## Bulk modulus and elastic constant C11 of crystals of three elements: calculated values

Below are 10 crystals of three elements. Their bulk modulus and elastic constant C11 were computed at the PET-OMat-S level with UPET 0.3.1.

| crystal | bulk modulus (GPa) | C11 (GPa) |
|---|---|---|
| Hf3CN2 (P-3m1) | 244.2 | 450.0 |
| HfTa3C4 (P4/mmm) | 290.2 | 529.2 |
| Mn3HgTe4 (P-3m1) | 14.1 | 39.7 |
| BeHg3O4 (I-42m) | 101.1 | 122.6 |
| WSO6 (P4/mmm) | 153.7 | 444.0 |
| ZrPdTe4 (P-3m1) | 30.1 | 75.7 |
| NbMoN2 (P-6) | 295.6 | 417.1 |
| InAgO2 (R-3m) | 105.9 | 153.6 |
| MgCr4Ga (P4/nmm) | 90.5 | 189.8 |
| Cu2PI (R-3m) | 60.6 | 109.9 |

Compare any two crystals in the table. In most cases, the one with the higher elastic constant C11 also has the higher bulk modulus. An exception to the trend: Hf3CN2 has a higher elastic constant C11 than NbMoN2 (450.0 GPa against 417.1 GPa), but a lower bulk modulus (244.2 GPa against 295.6 GPa). Look at the column for the bulk modulus. Its largest entry, 295.6 GPa, is that of NbMoN2. Its smallest entry, 14.1 GPa, is that of Mn3HgTe4.